## Crystals that contain indium and their calculated elastic constant C33 and formation energy

Listed below are the elastic constant C33 and formation energy of 9 crystals that contain indium, as calculated using PBEsol and the VASP 6.6.1 code.

```
crystal      structure  C33 (GPa)  formation energy (eV/atom)
ScAlIn2O6           R3      249.9                      -2.471
InAlN2           P-4m2      222.5                      -0.705
In2S3             R-3c      111.3                      -0.574
Al2Ga3InP6          R3      173.2                      -0.411
GaInN2           I-42d      206.4                      -0.300
GaInN2            P3m1      309.4                      -0.252
InAs          wurtzite      108.0                      -0.188
In3AuSb2Te2      P-4m2       60.1                      -0.117
In2SbAs           P3m1       94.2                      -0.102
```

For most of the crystals, a higher formation energy goes together with a lower elastic constant C33. An exception is GaInN2 (P3m1): its formation energy (-0.252 eV/atom) is higher than that of In2S3 (-0.574 eV/atom), yet its elastic constant C33 (309.4 GPa) is higher than that of In2S3 (111.3 GPa). Separating the 3 crystals that contain aluminium from the others gives mean values of the formation energy of -1.196 eV/atom and -0.256 eV/atom, respectively.